Computed density of states near the Fermi level and work function across films with (110) faces

Below you'll find density of states near the Fermi level and work function of 10 films with (110) faces, as calculated with r2SCAN in the unnamed code. The crystal structures had been relaxed with PBEsol before these calculations.

```
crystal       crystal structure    film  DOS within 0.2 eV of the Fermi level (states/eV per atom)  work function (eV)
SrAg2(110)                 Imma   8.0 Å                                                       0.47                3.19
V5S4(110)                  I4/m  18.8 Å                                                       0.73                3.55
Mo5As4(110)                I4/m  13.5 Å                                                       0.51                4.18
PtSn4(110)                 Ccce  11.2 Å                                                       0.41                4.22
TiNi4Mo(110)               C2/m  10.1 Å                                                       0.75                4.48
Al2NiRu(110)             P4/mmm   6.3 Å                                                       0.43                4.83
AlNiCu(110)                I4mm  10.3 Å                                                       0.49                4.88
MnFe2Co(110)             P4/mmm   3.9 Å                                                       0.91                4.93
AgAu5(110)                 C2/m   5.4 Å                                                       0.24                4.95
PdSe2(110)                 Pa-3   9.0 Å                                                       0.52                4.97
```

Comparing density of states near the Fermi level with work function across the table, I don't see a clear pattern. The highest density of states near the Fermi level in the table belongs to MnFe2Co(110) at 0.91 states/eV per atom, and the lowest to AgAu5(110) at 0.24 states/eV per atom.